We look at 11 crystals that contain gold in this table. The mean nearest-neighbour distance and density were calculated with r2SCAN+rVV10, using VASP. Unlike the other columns, the mean atomic mass depends only on the formula.

```
crystal             mean nearest-neighbour distance (Å)  mean atomic mass (u)  density (g/cm³)
AgAu (P4/mmm)                                      2.87                 152.4             14.8
AuCl3 (P2_1/c)                                     2.29                  75.8              4.9
ZnAu3 (Cu3Au type)                                 2.86                 164.1             16.5
InCoAgAu (I-4m2)                                   2.79                 119.6             11.8
Li2GaAu (F-43m)                                    2.66                  70.1              8.0
Nb3Au (Pm-3n)                                      2.69                 118.9             11.1
LaAl3Au (I4mm)                                     2.67                  83.4              6.7
InAu (rock salt)                                   2.83                 155.9             11.5
AuI (P4_2/ncm)                                     2.63                 161.9              8.3
K3AuO (Pm-3m)                                      2.81                  66.1              3.9
CdAu (CsCl type)                                   2.89                 154.7             13.8
```

The largest mean nearest-neighbour distance belongs to CdAu (2.89 Å). The smallest mean nearest-neighbour distance belongs to AuCl3 (2.29 Å). Crystals with a larger mean nearest-neighbour distance tend to have a higher density as well. Compare K3AuO with AuI. The mean nearest-neighbour distance is 2.81 Å for K3AuO and 2.63 Å for AuI. By the tendency, you would expect the opposite of what we find: the density of K3AuO is lower, 3.9 g/cm³ against 8.3 g/cm³. InCoAgAu (2.79 Å) and K3AuO (2.81 Å) are nearly level in the mean nearest-neighbour distance. In the density they are clearly apart, at 11.8 g/cm³ and 3.9 g/cm³.